### Results for films that contain magnesium: surface energy, mean nearest-neighbour distance and density of states near the Fermi level

Calculations with PBEsol, carried out in VASP 6.6.1, gave the surface energy, mean nearest-neighbour distance and density of states near the Fermi level of 20 films that contain magnesium shown in the table.

| crystal | crystal structure | film | surface energy (J/m²) | mean nearest-neighbour distance (Å) | DOS within 0.2 eV of the Fermi level (states/eV per atom) |
|---|---|---|---|---|---|
| MgAg(110) | CsCl type | 9.3 Å | 0.964 | 2.8177 | 0.319 |
| Mg2Pb(10-10) | CdI2 type | 11.7 Å | 0.617 | 3.0450 | 0.422 |
| MgIn2(010) | C2/m | 10.8 Å | 0.648 | 3.1875 | 0.427 |
| MgSb2(100) | P2_1/m | 9.1 Å | 0.536 | 2.8884 | 0.442 |
| MgScPtSi(10-10) | P6_3mc | 7.5 Å | 1.640 | 2.5680 | 0.448 |
| LiMg2Pt(110) | Heusler | 6.8 Å | 1.129 | 2.6890 | 0.449 |
| MgCd3(0001) | P6_3/mmc | 7.5 Å | 0.579 | 3.0612 | 0.472 |
| LiMg2(10-10) | P-3m1 | 10.9 Å | 0.656 | 3.0482 | 0.476 |
| LiMg(110) | CsCl type | 19.4 Å | 0.741 | 2.9317 | 0.488 |
| MgNi(110) | CsCl type | 8.5 Å | 1.302 | 2.5564 | 0.498 |
| MgCuS2(100) | C2/m | 6.7 Å | 0.457 | 2.3538 | 0.519 |
| MgBi(11-20) | WC type | 5.5 Å | 0.494 | 3.0127 | 0.527 |
| Mg3Cd(111) | Cu3Au type | 7.6 Å | 0.642 | 3.1028 | 0.561 |
| MgGaNi2(110) | Heusler | 6.2 Å | 1.401 | 2.4563 | 0.581 |
| Mg4Ni3(001) | C2/m | 10.7 Å | 0.952 | 2.4570 | 0.696 |
| MgRh(110) | CsCl type | 13.1 Å | 1.717 | 2.6475 | 0.774 |
| CaMg2(10-10) | P6_3/mmc | 5.4 Å | 0.698 | 3.1707 | 0.826 |
| LaMgAg2(110) | Heusler | 5.0 Å | 0.852 | 2.8751 | 0.838 |
| LaMg3(110) | Fm-3m | 5.3 Å | 0.848 | 3.1995 | 0.848 |
| LuMg(11-20) | WC type | 6.5 Å | 0.980 | 3.1937 | 1.642 |

No clear relation between the density of states near the Fermi level and the surface energy was found in this table. Of the crystals in the table, LuMg(11-20) had the highest density of states near the Fermi level (1.642 states/eV per atom) and MgAg(110) the lowest density of states near the Fermi level (0.319 states/eV per atom).